**Longitudinal speed of sound, maximum zone-centre phonon frequency without LO shift and Young's modulus for a set of crystals that contain molybdenum**

The table lists the longitudinal speed of sound, maximum zone-centre phonon frequency without LO shift and Young's modulus of 12 crystals that contain molybdenum. All values were calculated with PET-MAD-S 1.6 in UPET.

```
crystal,structure,longitudinal speed of sound (km/s),"max. phonon at Γ, no LO shift (cm⁻¹)",Young's modulus (GPa)
TiMoN2,P-3m1,8.518,553,447.26
NbVMo2O8,P2/m,8.070,697,294.84
NbMo3C2N2,Pm,7.944,631,448.73
Ti2Mo2CN,Imm2,6.920,671,239.13
W3MoSi8,Immm,6.918,446,406.92
Mo2P3F3,Cmmm,6.713,517,113.57
WMoSi2Ge2,Amm2,6.421,364,359.83
ScVMo2,P2/m,5.766,306,164.19
TiMo3,Cmmm,5.545,237,199.89
NbMo3,R-3m,5.369,225,214.87
NbW2Mo3,C2/m,4.971,234,242.51
TaMo2,P-3m1,4.788,191,215.76
```

The maximum zone-centre phonon frequency without LO shift is highest for NbVMo2O8, at 697 cm⁻¹, and lowest for TaMo2, at 191 cm⁻¹. A trend links the two properties. When the maximum zone-centre phonon frequency without LO shift is higher, the longitudinal speed of sound is usually higher as well. An exception is Ti2Mo2CN. Its maximum zone-centre phonon frequency without LO shift of 671 cm⁻¹ is higher than the 553 cm⁻¹ of TiMoN2. Its longitudinal speed of sound of 6.920 km/s is lower than the 8.518 km/s of TiMoN2.